Crystals that contain scandium: calculated band gaps

We calculated the band gaps of 7 crystals that contain scandium with DD-r2SCANH in the unnamed code. The results are collected in the table below. The structures used here are not relaxed with the same method. They were relaxed earlier with HSE06. Only the mean atomic mass does not come from the calculations. It is computed from the formula.

| crystal | mean atomic mass (u) | band gap (eV) |
|---|---|---|
| Sc2AlN3 (C2/c) | 26 | 1.8 |
| Sc2GaN3 (C2/c) | 34 | 2.1 |
| Sc2InN3 (C2/c) | 41 | 2.6 |
| Sc6AsN5 (P31m) | 35 | 3.0 |
| CuScO2 (R-3m) | 35 | 4.0 |
| YSc2Cu3O6 (C2/m) | 39 | 4.1 |
| Y2ScCu3O6 (C2/m) | 42 | 4.3 |

Of all crystals in the table, Y2ScCu3O6 has the largest band gap and Sc2AlN3 the smallest. When the crystals are compared by mean atomic mass, those with a higher mean atomic mass mostly also have a larger band gap.

Sc2InN3 and CuScO2 do not follow this tendency. Sc2InN3 has the higher mean atomic mass (41 u against 35 u), but its band gap is smaller (2.6 eV against 4.0 eV). The series Sc2AlN3 1.8 eV, Sc2GaN3 2.1 eV, Sc2InN3 2.6 eV differs in one element only, which moves down a group of the periodic table. Along the series the band gap increases at every step. If we take the 3 crystals that contain oxygen, their average band gap is 4.1 eV. The remaining crystals average 2.4 eV.